A table of mean nearest-neighbour distance, band gap, ionisation energy and surface energy for films that contain aluminium

In this example we consider 7 films that contain aluminium. For each of them the mean nearest-neighbour distance, band gap, ionisation energy and surface energy were calculated at the PBE+D3(BJ) level using CP2K 2026.2, and the results are collected in the following table.

```
crystal,crystal structure,film,mean nearest-neighbour distance (Å),band gap (eV),ionisation energy (eV),surface energy (J/m²)
GaAlSb2(11-20),R3m,8.8 Å,2.664,0.652,4.605,0.70
AlGa2In3As3P3(10-10),P31m,12.3 Å,2.451,1.066,4.851,0.57
Al2GaAs2P(010),Imm2,18.0 Å,2.392,1.067,5.321,1.01
AlAs(110),zinc blende,8.1 Å,2.446,1.156,5.216,0.97
Al2GaB3P3N3(10-10),P31m,14.3 Å,1.737,1.418,5.046,1.70
Al2AsP(11-20),R3m,3.9 Å,2.335,2.061,5.776,0.88
Al2GaN3(010),Imm2,14.1 Å,1.875,2.318,5.630,2.71
```

- Among these crystals, the ionisation energy is highest for Al2AsP(11-20) and lowest for GaAlSb2(11-20), with values of 5.776 eV and 4.605 eV respectively.
- There is a general tendency for the band gap to be larger where the ionisation energy is higher.
- The tendency does not hold for every pair. Compare Al2GaAs2P(010) and Al2GaB3P3N3(10-10): Al2GaAs2P(010) has the higher ionisation energy (5.321 eV against 5.046 eV), while its band gap is smaller (1.067 eV against 1.418 eV).